## Calculated density and mean nearest-neighbour distance of crystals of space group P4/mmm that contain palladium

For 7 crystals of space group P4/mmm that contain palladium we have calculated the density and mean nearest-neighbour distance with CHGNet 0.3.0, using the chgnet package, and the results are collected in the following table. The mean atomic mass in the table is not a result of the calculations. It follows directly from the formula.

```
crystal  mean atomic mass (u)  density (g/cm³)  mean nearest-neighbour distance (Å)
AgPd                    107.1           10.718                                2.856
Ni3Pd                    70.6            9.765                                2.515
PdPt                    150.8           16.095                                2.760
Fe2CoPd                  69.3            9.125                                2.508
AuPd                    151.7           15.041                                2.845
BaPd2P2                  82.4            6.309                                2.615
MnPdO2                   48.3            7.100                                2.214
```

The mean nearest-neighbour distance tends to follow the mean atomic mass. Crystals whose mean atomic mass is higher mostly show a larger mean nearest-neighbour distance, though not in every case. Exceptions exist, and PdPt and AgPd provide one. Although PdPt has the higher mean atomic mass of the two, 150.8 u against 107.1 u, its mean nearest-neighbour distance of 2.760 Å is smaller than that of AgPd, 2.856 Å. Of all the crystals in the table, AgPd has the largest mean nearest-neighbour distance, 2.856 Å, and MnPdO2 the smallest, 2.214 Å.